### Maximum gap near the Fermi level and change in volume per atom of point defects in crystals that contain zinc

The table below gives calculated values of the maximum gap near the Fermi level and change in volume per atom for 13 point defects in crystals that contain zinc. All calculations used PBE as implemented in GPAW.

| crystal | crystal structure | defect | max. gap near the Fermi level (eV) | change in volume (%) |
|---|---|---|---|---|
| Mg3ZnO4 | Pm-3m | S-doped, cell of 32 atoms | 1.981 | 5.22 |
| MgZnO2 | P-4m2 | 25% In, +2% biaxial strain in the (001) plane | 1.133 | 4.88 |
| Zn3CdS4 | P3m1 | Br-doped, cell of 32 atoms | 1.473 | 2.54 |
| Zn4Cd4Te7Se | Pm | 25% Al | 0.590 | 2.33 |
| ZnCu2GeSe4 | I-42m | Mg-doped, cell of 32 atoms | 0.436 | 2.33 |
| Zn2CdSe3 | P3m1 | Cl-doped, cell of 24 atoms | 0.591 | 2.20 |
| ZnGeN2 | R3m | O-doped, cell of 28 atoms | 0.202 | 1.88 |
| Mg3ZnF8 | Pmmm | Al-doped, cell of 36 atoms | 4.806 | 1.49 |
| ZnS | wurtzite | Se-doped, cell of 36 atoms | 2.014 | 0.87 |
| Mg2Zn3CdS6 | P3m1 | 16.7% P | 1.010 | 0.31 |
| Zn2Cd3Te5 | Imm2 | 20% Cl | 0.203 | -0.18 |
| ZnSe | zinc blende | Li-doped, cell of 32 atoms | 1.335 | -0.21 |
| ZnIn2Se4 | I-42m | 10% Si | 0.814 | -0.65 |

The change in volume per atom ranges from -0.65 % for ZnIn2Se4 with 10% Si to 5.22 % for S-doped Mg3ZnO4. Within this set, the maximum gap near the Fermi level shows no evident dependence on the change in volume per atom.